The table lists static permittivity and effective hole mass for 17 crystals that contain magnesium, calculated with r2SCAN in the unnamed code.

| crystal | structure | static relative permittivity | hole mass (mₑ) |
|---|---|---|---|
| Sr2CaMgF8 | I4/mmm | 12.3 | 2.28 |
| Mg2AlAgS4 | I-42m | 6.9 | 1.77 |
| Mg2TiSnO6 | R3 | 14.2 | 1.68 |
| Mg2ZnC3N6 | C2/m | 10.8 | 1.00 |
| MgZn2O3 | P3m1 | 7.7 | 0.95 |
| Ca2MgO3 | P-3m1 | 13.7 | 0.95 |
| MgS | P6_3mc | 6.3 | 0.82 |
| MgCdS2 | P3m1 | 7.5 | 0.58 |
| MgSe | zinc blende | 6.7 | 0.57 |
| CaMgSi2P4 | I-4 | 14.2 | 0.51 |
| CaMgSe2 | C2/m | 9.4 | 0.45 |
| Mg4Zn2Te3S3 | Cm | 8.2 | 0.44 |
| Ca2Mg4TeS5 | C2/m | 17.3 | 0.44 |
| Mg2Cd2Te3S | Cm | 8.8 | 0.39 |
| Mg3P2 | P-3m1 | 20.4 | 0.35 |
| MgGa2Te4 | I-4 | 10.2 | 0.34 |
| MgZnCdTe3 | P3m1 | 9.5 | 0.29 |

In this set, static permittivity does not follow effective hole mass in any clear way. Crystals that contain calcium (5 of them) average 13.4 in static permittivity. The others average 9.8. The static permittivity of Mg3P2, 20.4, is the highest in the table. That of MgS, 6.3, is the lowest.